Computed maximum shift of a host atom, defect formation energy and outward shift of the neighbours across silicon vacancies

This section collects maximum shift of a host atom, defect formation energy and outward shift of the neighbours for 7 silicon vacancies. The values are results of PBEsol calculations carried out with GPAW.

| crystal | crystal structure | defect | max. shift of a host atom (Å) | defect formation energy (eV) | mean outward shift of neighbours (Å) |
|---|---|---|---|---|---|
| SiGeO4 | P2_1/c | Si vacancy, cell of 35 atoms | 0.2 | 14.7 | 0.105 |
| Si14GeSn | P-42m | Si vacancy (site 1 of 5), cell of 31 atoms | 0.6 | 3.0 | -0.222 |
| Si5Ge | Imm2 | Si vacancy (next to 2 Ge and 2 Si), cell of 29 atoms | 0.4 | 3.1 | -0.278 |
| Si5Ge7 | Cm | Si vacancy (site 1 of 5), cell of 35 atoms | 0.5 | 2.6 | -0.307 |
| Si3Ge2 | Imm2 | Si vacancy (next to 1 Ge and 3 Si), cell of 29 atoms | 2.1 | 2.6 | -0.536 |
| MoSi2 | P6_222 | Si vacancy, cell of 26 atoms | 0.2 | 1.2 | -0.048 |
| Si4SnC5 | Cm | Si vacancy (site 3 of 4), cell of 29 atoms | 0.2 | 7.9 | 0.223 |

The maximum shift of a host atom and the outward shift of the neighbours tend to move in opposite directions: a larger maximum shift of a host atom usually comes with a smaller outward shift of the neighbours. An exception is found in the Si vacancy in Si14GeSn and the Si vacancy in Si5Ge. The maximum shift of a host atom is 0.6 Å for the Si vacancy in Si14GeSn and 0.4 Å for the Si vacancy in Si5Ge, so the Si vacancy in Si14GeSn has the larger maximum shift of a host atom, while its outward shift of the neighbours, -0.222 Å, is larger than that of the Si vacancy in Si5Ge, -0.278 Å. The defect energies are for neutral defects, with atoms exchanged with the pure elements.